Listed here are 10 films with (110) faces together with their work function, density of states at the Fermi level and surface energy, as calculated in the unnamed plane-wave code at the PBEsol level.

| crystal | crystal structure | film | work function (eV) | DOS at the Fermi level (states/eV per atom) | surface energy (J/m²) |
|---|---|---|---|---|---|
| TaNbSe8(110) | P422 | 16.7 Å | 4.03 | 0.307 | 0.182 |
| GeSe2(110) | Pa-3 | 7.2 Å | 4.81 | 0.350 | 0.267 |
| La3PTe2(110) | I4/mmm | 6.3 Å | 3.11 | 0.655 | 0.540 |
| Zr2CN(110) | P4/mmm | 13.8 Å | 3.06 | 0.255 | 1.670 |
| MoSi2(110) | I4/mmm | 9.0 Å | 4.26 | 0.365 | 2.426 |
| ScTaRu2(110) | Heusler | 11.1 Å | 4.33 | 0.751 | 2.607 |
| Ni(110) | fcc | 9.8 Å | 4.60 | 1.714 | 2.725 |
| TiN(110) | rock salt | 8.9 Å | 3.13 | 0.374 | 2.955 |
| MnFe2Co(110) | P4/mmm | 5.9 Å | 4.84 | 1.218 | 2.983 |
| Ti2N(110) | I4_1/amd | 10.2 Å | 3.31 | 0.765 | 3.027 |

As a rule, though not always, a higher density of states at the Fermi level comes with a higher surface energy. The tendency does not hold for GeSe2(110) and Zr2CN(110). Although GeSe2(110) has a higher density of states at the Fermi level (0.350 states/eV per atom, against 0.255 states/eV per atom for Zr2CN(110)), its surface energy of 0.267 J/m² is lower than the 1.670 J/m² of Zr2CN(110). The density of states at the Fermi level ranges from 0.255 states/eV per atom for Zr2CN(110) to 1.714 states/eV per atom for Ni(110).